### Crystals of space group Imma: lattice parameter a and minimum optical phonon frequency

I calculated the lattice parameter a and minimum optical phonon frequency of 9 crystals of space group Imma with PBE in the unnamed code, and the table below lists the results.

<table>
<tr><th>crystal</th><th>a (Å)</th><th>min. optical phonon at Γ (cm⁻¹)</th></tr>
<tr><td>YAlO3</td><td>5.250</td><td>111</td></tr>
<tr><td>ZrSnS4</td><td>7.395</td><td>10</td></tr>
<tr><td>MgAl2O4</td><td>5.709</td><td>222</td></tr>
<tr><td>Si2GeN4</td><td>5.623</td><td>168</td></tr>
<tr><td>TiSnS4</td><td>6.982</td><td>-138</td></tr>
<tr><td>SiO2</td><td>5.287</td><td>-66</td></tr>
<tr><td>Al3O4</td><td>5.570</td><td>-290</td></tr>
<tr><td>VSnS4</td><td>6.643</td><td>-139</td></tr>
<tr><td>HfSnS4</td><td>7.339</td><td>28</td></tr>
</table>

I find no clear relation between the lattice parameter a and the minimum optical phonon frequency in this table. Down the group (TiSnS4 -138 cm⁻¹, ZrSnS4 10 cm⁻¹, HfSnS4 28 cm⁻¹) the minimum optical phonon frequency climbs steadily, with no step going the other way.

Negative values in this phonon table are imaginary frequencies. If a structure has one, I take it that the structure is not stable as it stands here.